Calculated distance to the site's neighbours and density of states near the Fermi level for point defects in crystals that contain antimony

Calculations with r2SCAN in VASP gave the distance to the site's neighbours and density of states near the Fermi level of the 11 point defects in crystals that contain antimony listed here.

| crystal | crystal structure | defect | mean distance to neighbours (Å) | DOS within 0.4 eV of the Fermi level (states/eV per atom) |
|---|---|---|---|---|
| Mg6CuSb | Amm2 | 16.7% Cd | 3.09 | 0.286 |
| Hf6NiSb2 | P-62m | 16.7% Bi | 3.01 | 0.562 |
| InAu2Sb | Pmmn | 25% Pb | 3.00 | 0.379 |
| AuSb2 | Pa-3 | 12.5% Zn | 2.79 | 0.375 |
| GaIn2Sb3 | P3m1 | Hf-doped, cell of 24 atoms | 2.79 | 0.265 |
| NaZnSb | P4/nmm | Ga-doped, cell of 24 atoms | 2.77 | 0.080 |
| LaPd2Sb2 | P4/nmm | 12.5% Pb | 2.77 | 0.414 |
| SnSb2Te2Se2 | R-3m | Ga-doped, cell of 28 atoms | 2.71 | 0.452 |
| Ga5Sb3As2 | R3m | 20% Ge | 2.61 | 0.257 |
| AlB3Sb2P2 | Cmm2 | Ge-doped, cell of 32 atoms | 2.54 | 0.098 |
| BaPtSb | P-6m2 | Ga-doped, cell of 24 atoms | 2.47 | 0.524 |

At 0.562 states/eV per atom, Hf6NiSb2 with 16.7% Bi showed the highest density of states near the Fermi level of the table. Ga-doped NaZnSb showed the lowest density of states near the Fermi level, at 0.080 states/eV per atom. In these results, distance to the site's neighbours and density of states near the Fermi level did not appear to be related in any clear way. Although AuSb2 with 12.5% Zn and Ga-doped NaZnSb were nearly matched in distance to the site's neighbours (2.79 Å against 2.77 Å), the density of states near the Fermi level came out at 0.375 states/eV per atom for AuSb2 with 12.5% Zn and 0.080 states/eV per atom for Ga-doped NaZnSb.